Minimum optical phonon frequency and longitudinal speed of sound of crystals of space group R3 that contain oxygen

This entry covers 7 crystals of space group R3 that contain oxygen. Their minimum optical phonon frequency and longitudinal speed of sound were calculated with MACE-MPA-0, using MACE.

```
crystal      min. optical phonon at Γ (cm⁻¹)  longitudinal speed of sound (km/s)
ZnSnBi2O6                              79.16                                3.50
Sc2FeBiO6                             113.46                                6.29
LuGaO3                                 97.17                                5.25
LaAl2Ga5O12                            97.78                                6.94
MgSn2PbO6                              90.14                                4.93
Sc3InO6                               158.53                                7.55
Al3GaO6                               209.34                                9.35
```

Of all entries, Al3GaO6 shows the highest minimum optical phonon frequency (209.34 cm⁻¹). The lowest minimum optical phonon frequency belongs to ZnSnBi2O6 (79.16 cm⁻¹). Sorting by longitudinal speed of sound roughly sorts by minimum optical phonon frequency in the same direction. The match is not exact. LaAl2Ga5O12 and Sc2FeBiO6 do not fit the tendency. The longitudinal speed of sound is 6.94 km/s for LaAl2Ga5O12 and 6.29 km/s for Sc2FeBiO6. The minimum optical phonon frequency is 97.78 cm⁻¹ for LaAl2Ga5O12 and 113.46 cm⁻¹ for Sc2FeBiO6, so the minimum optical phonon frequency of LaAl2Ga5O12 is lower.